# Point defects in crystals that contain lithium: defect formation energy and gap between filled and empty levels

This table gives calculated defect formation energy and gap between filled and empty levels for 7 point defects in crystals that contain lithium. The calculations used r2SCAN and were run in VASP.

```json
[
  {"crystal": "Li3AlGa2O6", "crystal structure": "C2/m", "defect": "Ga-on-Li antisite (site 2 of 2), cell of 36 atoms", "defect formation energy (eV)": 6.3, "gap between filled and empty levels (eV)": 1.87},
  {"crystal": "KLiTa2O6", "crystal structure": "R3", "defect": "Ta vacancy (site 1 of 2), cell of 29 atoms", "defect formation energy (eV)": 17.0, "gap between filled and empty levels (eV)": 1.43},
  {"crystal": "LiRuBi2O6", "crystal structure": "P2_1/c", "defect": "O vacancy (4-fold site), cell of 39 atoms", "defect formation energy (eV)": 3.2, "gap between filled and empty levels (eV)": 0.00},
  {"crystal": "KLi4NbO5", "crystal structure": "P-1", "defect": "O vacancy (site 4 of 5), cell of 43 atoms", "defect formation energy (eV)": 6.6, "gap between filled and empty levels (eV)": 1.95},
  {"crystal": "Li2SiO3", "crystal structure": "Cmc2_1", "defect": "O interstitial, cell of 49 atoms", "defect formation energy (eV)": 2.0, "gap between filled and empty levels (eV)": 4.70},
  {"crystal": "LiTaO3", "crystal structure": "R3c", "defect": "O vacancy, cell of 39 atoms", "defect formation energy (eV)": 7.0, "gap between filled and empty levels (eV)": 0.85},
  {"crystal": "LiAsSe2", "crystal structure": "C2/m", "defect": "Se vacancy (6-fold site), cell of 31 atoms", "defect formation energy (eV)": 0.9, "gap between filled and empty levels (eV)": 0.35}
]
```

The gap between filled and empty levels does not follow the defect formation energy in any clear way. The defect formation energy is highest for the Ta vacancy in KLiTa2O6 (17.0 eV) and lowest for the Se vacancy in LiAsSe2 (0.9 eV). Each defect is neutral, and any atom that is added or removed comes from or goes to the pure element.